## Transverse speed of sound, bulk modulus and formation energy computed for crystals that contain zinc

Here are 8 crystals that contain zinc. For each I give the transverse speed of sound, bulk modulus and formation energy as I calculated them at the SevenNet-0 level with SevenNet.

```
crystal	transverse speed of sound (km/s)	bulk modulus (GPa)	formation energy (eV/atom)
MgZnGe4O10 (Amm2)	3.556	166.0	-1.7458
Mg3Zn2CdS6 (Pm)	2.715	57.9	-1.0706
Zn2CdCo6Si3 (Cmmm)	2.638	193.5	-0.2950
MgZn2CdO4 (I-42m)	2.609	116.6	-1.6413
ZnCdGeSnO6 (R3)	2.514	89.0	-1.5112
Zn5Te4Se (R3m)	1.753	44.8	-0.5258
MgZnSn2As4 (Ama2)	1.724	44.7	-0.2456
ZnSn3Te4 (Pm-3m)	1.592	37.2	-0.2541
```

I see a general trend: a higher formation energy usually comes with a lower transverse speed of sound. Mg3Zn2CdS6 and MgZn2CdO4 don't fit the trend. Although Mg3Zn2CdS6 has the higher formation energy (-1.0706 eV/atom versus -1.6413 eV/atom), its transverse speed of sound is higher: 2.715 km/s against 2.609 km/s. The formation energy ranges from -1.7458 eV/atom for MgZnGe4O10 up to -0.2456 eV/atom for MgZnSn2As4.